The 12 films with (11-20) faces that contain sulfur in the table below were treated with Stillinger-Weber in LAMMPS, and their calculated mean nearest-neighbour distance and surface energy are listed.

```
crystal,crystal structure,film,mean nearest-neighbour distance (Å),surface energy (J/m²)
Cd3Hg2Se2S3(11-20),R3m,8.6 Å,2.548,0.748
Zn4Se3S(11-20),R3m,9.8 Å,2.415,0.988
Zn4CdSeS4(11-20),R3m,7.9 Å,2.372,1.026
Zn3CdHgS5(11-20),R3m,7.8 Å,2.390,0.975
Zn4SeS3(11-20),P3m1,9.6 Å,2.356,1.108
CdS(11-20),wurtzite,12.6 Å,2.526,0.919
ZnCdSeS(11-20),R3m,6.0 Å,2.432,0.874
CdZnS2(11-20),R3m,9.9 Å,2.387,1.009
Cd5Se2S3(11-20),R3m,8.5 Å,2.544,0.851
ZnCd2S3(11-20),P3m1,8.1 Å,2.428,0.972
Zn5SeS4(11-20),R3m,7.8 Å,2.353,1.126
Zn5Te2Se2S(11-20),R3m,8.3 Å,2.466,0.806
```

The surface energy broadly decreases as the mean nearest-neighbour distance increases across the table. Zn4Se3S(11-20) and Zn3CdHgS5(11-20) depart from this pattern: with 2.415 Å against 2.390 Å, Zn4Se3S(11-20) has the larger mean nearest-neighbour distance, yet its surface energy of 0.988 J/m² is higher than the 0.975 J/m² found for Zn3CdHgS5(11-20). Cd3Hg2Se2S3(11-20) shows the largest mean nearest-neighbour distance (2.548 Å) and Zn5SeS4(11-20) the smallest (2.353 Å).